The table lists the density and mean nearest-neighbour distance of 9 crystals that contain sulfur, calculated with PET-OMAD-S in UPET. The mean atomic mass follows from the formula of each crystal and therefore does not depend on the calculations.

```
crystal     structure  density (g/cm³)  mean atomic mass (u)  mean nearest-neighbour distance (Å)
NbAu3SeS3         R3m            6.903                   107                                2.407
PbSnS2           Pmm2            6.516                    98                                2.839
Zn2SeS          F-43m            4.837                    60                                2.356
SnPb4Se2S3     I4/mmm            7.547                   120                                2.931
CsInS2          I-42d            4.134                    78                                2.707
Cd7SeS6           R3m            4.981                    76                                2.529
Sn2SeS         P4/mmm            5.784                    87                                2.924
Zn2SeS         Pmn2_1            4.839                    60                                2.348
HfSnS4           Imma            5.195                    71                                2.544
```

The density is highest for SnPb4Se2S3 (7.547 g/cm³) and lowest for CsInS2 (4.134 g/cm³). In most of the table, where the mean atomic mass is higher, the density is higher as well.

Compare CsInS2 (mean atomic mass 78 u, density 4.134 g/cm³) with Zn2SeS (Pmn2_1) (mean atomic mass 60 u, density 4.839 g/cm³). The mean atomic mass is higher for CsInS2, but the density is lower, contrary to the tendency. Density is mean atomic mass divided by volume per atom. For CsInS2 the mean atomic mass is larger than for Zn2SeS (Pmn2_1), but the volume per atom is larger still: 31.32 Å³ against 20.74 Å³. Therefore CsInS2 is less dense. The 4 crystals that contain tin have a mean density of 6.261 g/cm³. For the others the mean is 5.139 g/cm³.